# Oxygen-doped crystals that contain nitrogen: distance to the site's neighbours and substitution energy

The following table gathers 10 oxygen-doped crystals that contain nitrogen. For each of them, the distance to the site's neighbours and substitution energy were obtained by calculation with PBEsol in VASP 6.6.1.

| crystal | crystal structure | defect | mean distance to neighbours (Å) | substitution energy (eV) |
|---|---|---|---|---|
| BN | wurtzite | O-doped, cell of 36 atoms | 1.66 | 3.03 |
| CuCSN | P6_3mc | O-doped, cell of 32 atoms | 1.21 | 0.43 |
| Cr2N | P-31m | O-doped, cell of 27 atoms | 1.92 | -0.20 |
| Ga6PN5 | P3m1 | O-doped, cell of 36 atoms | 2.06 | -0.72 |
| NbN | WC type | O-doped, cell of 36 atoms | 2.24 | -1.01 |
| GaAlN2 | Pm | O-doped, cell of 24 atoms | 2.15 | -1.11 |
| Ti3InN4 | Pm-3m | O-doped, cell of 32 atoms | 2.34 | -2.08 |
| Ga3P2N | P3m1 | O-doped, cell of 24 atoms | 2.32 | -2.22 |
| Sc2AlInN4 | I4/mmm | O-doped, cell of 32 atoms | 2.28 | -2.51 |
| YSc2N3 | I4/mmm | O-doped, cell of 30 atoms | 2.34 | -3.18 |

- The highest substitution energy in the table belongs to O-doped BN (3.03 eV), the lowest to O-doped YSc2N3 (-3.18 eV).
- On the whole, the distance to the site's neighbours is smaller where the substitution energy is higher. This is a tendency, not a strict law.
- O-doped Ti3InN4 is an exception: its substitution energy is higher than that of O-doped Sc2AlInN4 (-2.08 eV against -2.51 eV), yet its distance to the site's neighbours is larger, 2.34 Å against 2.28 Å.

The energies below are for neutral defects, with the pure elements serving as the source and sink of atoms.